The values of band gap and mean nearest-neighbour distance below were calculated, not measured. They cover 21 crystals that contain fluorine and were obtained with WC in SIESTA 5.4.2. Unlike the other columns, the mean atomic mass follows from the formula and was not calculated. Band gaps calculated with WC are usually smaller than measured ones.

```
crystal	structure	band gap (eV)	mean atomic mass (u)	mean nearest-neighbour distance (Å)
ZnPtF6	R-3	2.089	46.81	1.96
NiF2	rutile	1.129	32.23	1.99
MgF2	rutile	6.737	20.77	2.00
Li2NbF6	P-31m	0.000	24.53	2.00
Li4CuAsF3	P6/mmm	0.000	24.80	2.01
Li2HfF6	P-31m	7.574	34.04	2.01
ZnSnF6	R-3	3.699	37.26	2.01
VTeF2	P4/mmm	0.000	54.13	2.09
TiNF	half-Heusler	1.556	26.96	2.12
Cs2TiF6	P-3m1	5.013	47.52	2.15
MgHgF3	cubic perovskite	0.000	56.38	2.16
Ba2ScGaO4F2	I4/mmm	3.303	49.13	2.17
NbTeF2	P4/mmm	0.000	64.63	2.19
CaF2	Pnma	7.771	26.02	2.30
Rb2KInF6	Fm-3m	5.387	43.88	2.36
SrCaF4	P4/mmm	6.934	33.95	2.40
LiIn4F5	R-3m	0.000	56.12	2.50
PbF2	fluorite	4.262	81.73	2.56
SnPF	P-6m2	0.000	56.23	2.60
CsPbF3	cubic perovskite	2.757	79.42	2.62
BaBrF	P4/nmm	5.130	78.74	2.87
```

In these data, the band gap does not follow the mean atomic mass in any clear way.